We have now calculated the minimum direct gap and effective hole mass for 13 crystals that contain barium, using r2SCAN in GPAW 26.7.0, and the results are collected in the table. We did not calculate the mean atomic mass. It is simply worked out from the formula.

| crystal | structure | minimum direct gap (eV) | hole mass (mₑ) | mean atomic mass (u) |
|---|---|---|---|---|
| BaSr2Hf3O9 | P4/mmm | 4.5 | 1.328 | 66 |
| BaFe2S4 | I4/m | 1.5 | 1.823 | 54 |
| BaLaTiAlO6 | F-43m | 3.3 | 1.051 | 45 |
| Ba2ZrSnO6 | P4/mmm | 3.3 | 1.291 | 58 |
| BaTiO3 | I4/m | 2.9 | 2.193 | 47 |
| Ba3MgNb2O9 | P-3m1 | 3.5 | 1.255 | 51 |
| Ba3Ti2PbO9 | Cmmm | 2.2 | 1.388 | 57 |
| Ba2ZnN2 | I4/mmm | 0.8 | 0.696 | 74 |
| CsBaBr3 | Pnma | 5.0 | 1.817 | 102 |
| Ba2Bi2O5 | P2_1/c | 2.4 | 1.444 | 86 |
| BaTiFe2O6 | R3 | 1.6 | 1.782 | 39 |
| BaSi6N8 | Imm2 | 4.2 | 1.704 | 28 |
| Ba2BiSbO6 | Fm-3m | 3.4 | 0.641 | 70 |

The minimum direct gap is largest for CsBaBr3 and smallest for Ba2ZnN2, with values of 5.0 eV and 0.8 eV. Put side by side, the minimum direct gap and mean atomic mass values show no clear pattern.